Calculations with r2SCAN in GPAW yield the density of states near the Fermi level, net spin moment per atom and degree of spin polarisation near the Fermi level of 8 crystals of three elements, which the table collects. Before these calculations, the structures were relaxed with PBE. The mean atomic mass requires no calculation of the crystal. It follows from the formula alone.

```
crystal,structure,mean atomic mass (u),DOS within 0.2 eV of the Fermi level (states/eV per atom),net moment per atom (μB),degree of spin polarisation (%)
Zn2RhRu,Heusler,83.69,1.2,0.3,68
Co2NiCu,P-6m2,60.03,0.9,1.1,70
MnInNi2,Heusler,71.79,0.7,1.2,52
Co6WMo,P-6m2,79.17,0.6,0.4,23
Mn3ZnC,Pm-3m,48.44,0.5,1.9,3
TiCrS2,P-3m1,41.00,0.4,1.0,2
TaCo6W,P-6m2,89.80,0.4,0.4,36
CrTlS2,R3m,80.12,0.2,0.7,52
```

A higher mean atomic mass is, for the most part, accompanied by a smaller net spin moment per atom. MnInNi2 and TiCrS2 go against this tendency: MnInNi2 has the higher mean atomic mass of the two (71.79 u against 41.00 u), yet its net spin moment per atom, 1.2 μB, is larger than that of TiCrS2, 1.0 μB. No crystal here exceeds Mn3ZnC in net spin moment per atom, and none falls below Zn2RhRu.